For 19 crystals that contain antimony, volume per atom and density were calculated with PBE in VASP and are tabulated below. The mean atomic mass requires no calculation beyond the formula.

```
crystal      structure  volume per atom (Å³)  mean atomic mass (u)  density (g/cm³)
MnCu3Sb2          P4mm                17.143                 81.52              7.9
Ga2Ni3Sb2         C2/m                17.276                 79.86              7.7
In3Ag3Sb2         Pmm2                26.465                113.95              7.1
BaPd2SbP          P4mm                23.841                100.58              7.0
RbRu2SbO6       P4/mmm                12.376                 50.54              6.8
BSbN2              R3m                10.954                 40.15              6.1
In3BSb4             Pm                31.222                105.29              5.6
Ga2B3Sb2N3          Cm                13.577                 45.74              5.6
AlB2Sb3           P3m1                21.982                 68.98              5.2
AlIn3Sb4          P3m1                34.858                107.31              5.1
GaIn3Sb2P2         R3m                29.895                 89.96              5.0
AlGa4Sb2As3         Cm                26.094                 77.42              4.9
AlIn3SbAs2P         Pm                28.708                 84.25              4.9
Na2CuSbO4        P-6m2                14.337                 36.91              4.3
Al3InSb2AsP       Pmm2                27.359                 68.15              4.1
Al8In2Sb5P5         Cm                26.150                 60.46              3.8
TaSbS5            P2/m                30.900                 66.14              3.6
Al6SbAs4P           Cm                24.072                 51.19              3.5
KV2SbO8            R-3                16.262                 32.56              3.3
```

AlIn3Sb4 has the largest volume per atom (34.858 Å³), BSbN2 the smallest (10.954 Å³). Crystals with a higher mean atomic mass mostly have a larger volume per atom as well. Counter to this, the volume per atom of BaPd2SbP (23.841 Å³) is smaller than that of TaSbS5 (30.900 Å³), although BaPd2SbP has the higher mean atomic mass (100.58 u against 66.14 u). The trend also fails for MnCu3Sb2 versus Al8In2Sb5P5, where the higher mean atomic mass of MnCu3Sb2 (81.52 u vs. 60.46 u) is accompanied by a smaller volume per atom (17.143 Å³ vs. 26.150 Å³). The mean atomic mass barely separates RbRu2SbO6 (50.54 u) from Al6SbAs4P (51.19 u), whereas the volume per atom does: 12.376 Å³ against 24.072 Å³. The 7 crystals that contain indium have a mean volume per atom of 29.237 Å³, against 19.068 Å³ for the rest.